Values of maximum gap near the Fermi level, distance to the site's neighbours and change in volume per atom for point defects in crystals that contain boron

The table below lists the maximum gap near the Fermi level, distance to the site's neighbours and change in volume per atom of 7 point defects in crystals that contain boron, calculated with GFN1-xTB in tblite.

| crystal | crystal structure | defect | max. gap near the Fermi level (eV) | mean distance to neighbours (Å) | change in volume (%) |
|---|---|---|---|---|---|
| B3AsP2 | Pmm2 | Si-doped, cell of 24 atoms | 1.41 | 2.217 | 4.9 |
| B2PN | P-4m2 | 25% S | 2.40 | 1.904 | 1.2 |
| B6AsP5 | Cm | 6.67% Si | 1.78 | 1.983 | 0.8 |
| BAs | zinc blende | 3.7% Te | 1.31 | 2.209 | 0.9 |
| BN | wurtzite | In-doped, cell of 72 atoms | 7.73 | 1.920 | 4.0 |
| BP | I-4m2 | Ge-doped, +1.5% biaxial strain in the (001) plane, cell of 32 atoms | 1.11 | 2.323 | 2.3 |
| GaB5As6 | Cm | Si-doped, cell of 36 atoms | 0.67 | 2.007 | -0.2 |

The largest maximum gap near the Fermi level belongs to In-doped BN (7.73 eV), the smallest to Si-doped GaB5As6 (0.67 eV). As a rule, though with some exceptions, the maximum gap near the Fermi level is smaller for crystals whose distance to the site's neighbours is larger. Compared with Si-doped GaB5As6, Si-doped B3AsP2 has a larger distance to the site's neighbours (2.217 Å versus 2.007 Å) but a larger maximum gap near the Fermi level (1.41 eV versus 0.67 eV), contrary to the general pattern.